Calculated ionisation energy and minimum direct gap of films that contain gallium

We begin with a table of 16 films that contain gallium and their ionisation energy and minimum direct gap. The values come from calculations with PBE0@PBE, carried out in GPAW 26.7.0. The crystal structures were relaxed beforehand with r2SCAN, a different method from the one used for these values.

```
crystal            crystal structure    film  ionisation energy (eV)  minimum direct gap (eV)
AlGaIn2P4(010)                    Cm   8.1 Å                    6.18                     3.07
CaGaGeH(11-20)                  P3m1   4.2 Å                    4.50                     2.42
GaInP2(11-20)                    R3m   6.0 Å                    6.06                     2.06
GaN(110)                 zinc blende   6.4 Å                    7.00                     3.57
Al2GaSb2As(010)                 Imm2  19.1 Å                    5.49                     1.96
Ga2SeS(110)                   Pmn2_1  10.4 Å                    6.41                     2.90
Al2GaInN4(010)                    Cm   8.1 Å                    6.68                     3.39
AlGaIn4N6(010)                    Cm  15.3 Å                    6.32                     2.29
AlGaInAs3(010)                  Imm2   4.1 Å                    5.99                     2.82
GaAs(11-20)                 wurtzite  10.2 Å                    5.82                     2.60
AgGaS2(110)                    I-42d  10.0 Å                    7.20                     3.59
Ga3AlAs4(11-20)                 P3m1   4.0 Å                    6.36                     3.29
Ga3As2P(100)                   I-4m2  10.0 Å                    5.76                     2.65
Al4GaSb5(010)                   Imm2  10.9 Å                    5.43                     2.42
Al2GaInSbAs3(010)                 Cm   4.2 Å                    6.03                     3.07
Ga3AlN4(010)                      Cm   7.9 Å                    6.97                     3.90
```

The minimum direct gap of Ga3AlN4(010), 3.90 eV, is the largest in the table, while that of Al2GaSb2As(010), 1.96 eV, is the smallest. If we compare the ionisation energy with the minimum direct gap, we see a general tendency for a higher ionisation energy to come with a larger minimum direct gap. We should not read too much into this tendency. For GaInP2(11-20) the ionisation energy is 6.06 eV and for Ga3As2P(100) it is 5.76 eV, so GaInP2(11-20) has the higher ionisation energy. Its minimum direct gap, however, is smaller, at 2.06 eV against 2.65 eV.